Band gap, density and effective electron mass of crystals of space group Immm

The band gap, density and effective electron mass of 8 crystals of space group Immm were calculated with PBE, using VASP, and are given in the table.

| crystal | band gap (eV) | density (g/cm³) | electron mass (mₑ) |
|---|---|---|---|
| HfSiSn2O8 | 1.880 | 6.9 | 0.29 |
| K4AgCl5 | 2.886 | 2.4 | 0.56 |
| Mg4ZnO5 | 3.089 | 4.2 | 0.32 |
| Li4AgCl5 | 2.796 | 2.8 | 0.58 |
| Na4AgCl5 | 2.684 | 2.8 | 0.45 |
| Sc2BiN3 | 0.510 | 7.0 | 0.72 |
| YGa2N3 | 0.778 | 6.5 | 0.10 |
| Rb4AgCl5 | 2.771 | 3.1 | 0.57 |

Sc2BiN3 has the largest effective electron mass at 0.72 mₑ. YGa2N3 has the smallest effective electron mass at 0.10 mₑ. Sorting by effective electron mass gives no clear trend in density. For the 4 crystals that contain chlorine, mean effective electron mass is 0.54 mₑ. For all others it is 0.36 mₑ. Series with one element going down its group: Li4AgCl5 0.58 mₑ, Na4AgCl5 0.45 mₑ, K4AgCl5 0.56 mₑ, Rb4AgCl5 0.57 mₑ. Effective electron mass goes up and down. Band gaps calculated with PBE usually come out smaller than measured.